GPAW was used to calculate the density and mean nearest-neighbour distance of 10 crystals with the rock-salt structure with PBE, and the results were entered in the table.

```
crystal  density (g/cm³)  mean nearest-neighbour distance (Å)
KBr                2.642                               3.3440
SnSb               6.767                               3.0900
TlSe               8.447                               3.0312
CdTe               6.996                               3.0540
YBi                7.813                               3.1634
ZrAs               6.772                               2.7310
HfGe              10.332                               2.7225
KF                 2.433                               2.7067
SnPb               8.537                               3.1647
HgS                8.914                               2.7879
```

KBr showed the largest mean nearest-neighbour distance in the table (3.3440 Å), while the smallest mean nearest-neighbour distance, 2.7067 Å, was found for KF. In these data, the density did not follow the mean nearest-neighbour distance in any recognisable way. Although the mean nearest-neighbour distance of HfGe (2.7225 Å) was close to that of KF (2.7067 Å), the density differed markedly between them, 10.332 g/cm³ against 2.433 g/cm³.